# Minimum direct gap and formation energy of crystals of three elements

For 12 crystals of three elements, PBE calculations in Quantum ESPRESSO 7.5 yield the minimum direct gap and formation energy shown in the table. The formula alone sets the mean atomic mass, so this column is not a calculated result.

```
crystal,minimum direct gap (eV),formation energy (eV/atom),mean atomic mass (u)
ZrSiO4 (F222),4.851,-2.946,31
Nb3O7F (Cmmm),2.338,-2.709,37
AlPO4 (P2_1),5.536,-2.616,20
ZnPb2F6 (I4/mmm),4.029,-2.307,66
Li4AgCl5 (R-3m),3.349,-1.571,31
Sc4BN5 (C2/m),0.976,-1.128,26
Li6Br3N (Fm-3m),2.333,-1.104,30
Zn5SeS4 (R3m),1.451,-0.785,53
Pb7Se5S2 (R-3m),0.445,-0.565,136
Ga2InP3 (P3m1),0.778,-0.335,58
LiBeSb (P6_3/mmc),1.463,-0.182,46
Ge2SnTe3 (I4/mmm),0.201,-0.124,108
```

Crystals with a larger minimum direct gap mostly have a lower formation energy. The trend fails for ZnPb2F6 against Nb3O7F: ZnPb2F6 leads in minimum direct gap (4.029 eV against 2.338 eV), but its formation energy is higher (-2.307 eV/atom against -2.709 eV/atom). Sc4BN5 and LiBeSb form another counterexample. LiBeSb carries the larger minimum direct gap of the two, 1.463 eV to 0.976 eV, yet LiBeSb ends up with a higher formation energy, -0.182 eV/atom versus -1.128 eV/atom. Crystals that contain oxygen, 3 in all, average 4.242 eV in minimum direct gap, against 1.669 eV for the remainder. Nb3O7F and Li6Br3N agree closely in minimum direct gap at 2.338 eV and 2.333 eV, but their formation energies of -2.709 eV/atom and -1.104 eV/atom are clearly apart.